This entry collects minimum direct gap and electron affinity of 10 films that contain sulfur, each obtained with HSE06 in VASP 6.6.1. All crystal structures are those relaxed with PBE before the present runs.

| crystal | crystal structure | film | minimum direct gap (eV) | electron affinity (eV) |
|---|---|---|---|---|
| Pb3SeS2(100) | C2/m | 6.4 Å | 1.0 | 4.171 |
| Ba2ScTaS6(11-20) | R-3 | 10.6 Å | 1.7 | 4.710 |
| CdS(10-10) | P6_3mc | 10.9 Å | 2.1 | 4.250 |
| CdZnS2(10-10) | P6_3mc | 10.4 Å | 2.2 | 4.045 |
| Cd2SeS(11-20) | P3m1 | 8.6 Å | 2.6 | 3.970 |
| Cd3SeS2(11-20) | P3m1 | 4.3 Å | 3.0 | 3.538 |
| SiS2(110) | I-42d | 9.5 Å | 3.5 | 3.993 |
| CsGaS2(001) | C2/c | 8.3 Å | 3.6 | 2.324 |
| Mg2SeS(11-20) | P3m1 | 8.3 Å | 4.0 | 3.033 |
| KYS2(11-20) | R-3m | 4.1 Å | 4.0 | 1.986 |

A larger electron affinity generally goes with a smaller minimum direct gap across these crystals. Compare Ba2ScTaS6(11-20) with Pb3SeS2(100): the electron affinity is 4.710 eV against 4.171 eV, while the minimum direct gap is 1.7 eV against 1.0 eV, so the minimum direct gap of Ba2ScTaS6(11-20) is larger despite its larger electron affinity. CdZnS2(10-10) and SiS2(110) have nearly the same electron affinity (4.045 eV and 3.993 eV) but clearly different minimum direct gaps (2.2 eV and 3.5 eV). The electron affinity ranges from 1.986 eV for KYS2(11-20) to 4.710 eV for Ba2ScTaS6(11-20).